The band gaps of 7 crystals of space group P3 in this table come from PBEsol calculations in GPAW 26.7.0. Atomic positions and cells were first relaxed with PBE. Mean atomic masses come from the formulas, not from the calculations.

```
crystal    mean atomic mass (u)  band gap (eV)
Si2GeSnO8                  31.3           2.74
Si3GeO8                    23.7           4.57
GeSn3O8                    46.4           2.03
Si2GeCO8                   22.4           4.04
Si2SnCO8                   26.2           2.58
SiGeO4                     27.5           3.70
TiSi2CO8                   20.3           3.70
```

Of all crystals here, Si3GeO8 has the largest band gap and GeSn3O8 the smallest. The band gap and the mean atomic mass tend to move in opposite directions: a larger band gap mostly comes with a lower mean atomic mass.

An exception: Si3GeO8 has a larger band gap than TiSi2CO8 (4.57 eV against 3.70 eV), while its mean atomic mass is higher (23.7 u against 20.3 u). Among the 3 crystals that contain tin, the mean band gap is 2.45 eV. Among the others it is 4.00 eV.